**Calculated work function and density of states near the Fermi level of films with (111) faces**

The following table gives the work function and density of states near the Fermi level for 20 films with (111) faces. Every entry is the result of a PBEsol calculation performed with Quantum ESPRESSO 7.5.

```
crystal         crystal structure                     film  work function (eV)  DOS within 0.2 eV of the Fermi level (states/eV per atom)
Ag2Au(111)                      –   7 Å, Ag at the surface                 4.7                                                       0.31
Cu3Pt(111)             Cu3Au type                    8.5 Å                 5.1                                                       0.38
IrSi2(111)               fluorite                    6.6 Å                 5.0                                                       0.50
LaTl3(111)             Cu3Au type                    5.5 Å                 3.4                                                       0.67
ScPd3(111)             Cu3Au type                    9.1 Å                 4.6                                                       0.69
Fe2Ni3Pt3(111)                  –   8 Å, Pt at the surface                 5.5                                                       0.74
MgScPd2(111)                    –   8 Å, Pd at the surface                 3.6                                                       0.82
Nb2Mo7(111)                     –   8 Å, Nb at the surface                 3.6                                                       0.83
W(111)                        bcc                    5.5 Å                 4.3                                                       0.85
Ni3Si(111)             Cu3Au type                   10.0 Å                 5.1                                                       0.95
VIr3(111)              Cu3Au type                    8.8 Å                 5.4                                                       0.96
Mg3Sc(111)             Cu3Au type                   10.3 Å                 3.7                                                       0.96
VPt3(111)              Cu3Au type                    4.5 Å                 5.6                                                       0.97
HfIr3(111)             Cu3Au type                    9.1 Å                 4.9                                                       1.06
Mn3Ge(111)             Cu3Au type                    6.2 Å                 4.7                                                       1.40
Ni2Au3(111)                     –  12 Å, Ni at the surface                 4.9                                                       1.49
Sc3Al(111)                      –  10 Å, Sc at the surface                 3.8                                                       1.55
TaCo3(111)             Cu3Au type                    6.2 Å                 5.1                                                       1.69
Ti2Ni(111)           antifluorite                   10.0 Å                 3.0                                                       1.72
Pd(111)                       fcc                   15.7 Å                 5.4                                                       2.16
```

Of the crystals in the table, VPt3(111) has the largest work function, 5.6 eV, and Ti2Ni(111) the smallest, 3.0 eV. The density of states near the Fermi level gives little indication of the work function here. The two do not appear to be related in any clear way. The density of states near the Fermi level hardly distinguishes TaCo3(111) from Ti2Ni(111), being 1.69 states/eV per atom and 1.72 states/eV per atom respectively. Their work function does: 5.1 eV for TaCo3(111), 3.0 eV for Ti2Ni(111).